# Calculated elastic constant C13, maximum zone-centre phonon frequency without LO shift, density and elastic constant C12 of crystals of space group P3m1

In the following table I have gathered the elastic constant C13, maximum zone-centre phonon frequency without LO shift, density and elastic constant C12 of 9 crystals of space group P3m1, which were obtained from PET-OMat-S calculations carried out in UPET.

| crystal | C13 (GPa) | max. phonon at Γ, no LO shift (cm⁻¹) | density (g/cm³) | C12 (GPa) |
|---|---|---|---|---|
| Hg6Te3Se2S | 23.72 | 229 | 7.40 | 26 |
| Li18Si3Sn5 | 3.88 | 417 | 2.93 | 27 |
| TiAlIr | 93.63 | 335 | 9.64 | 63 |
| Si2SnC3 | 63.66 | 835 | 4.71 | 73 |
| Mn3Co2PtSb3 | 84.88 | 238 | 8.82 | 88 |
| VSnBC | 17.03 | 800 | 6.05 | 115 |
| Ta2ReMoP4 | 145.51 | 451 | 10.56 | 139 |
| Ni2PtIrSi2 | 127.15 | 390 | 11.56 | 169 |
| HfTaNbN3 | 267.23 | 531 | 12.23 | 200 |

Crystals with a higher elastic constant C12 tend to have a higher density as well, although this is a general tendency and not a strict rule. Not all crystals fit this pattern, as the case of VSnBC and TiAlIr shows: the elastic constant C12 of VSnBC is higher (115 GPa against 63 GPa), while its density is lower (6.05 g/cm³ against 9.64 g/cm³). The elastic constant C12 ranges from 26 GPa for Hg6Te3Se2S, which has the lowest elastic constant C12, up to 200 GPa for HfTaNbN3, which has the highest elastic constant C12.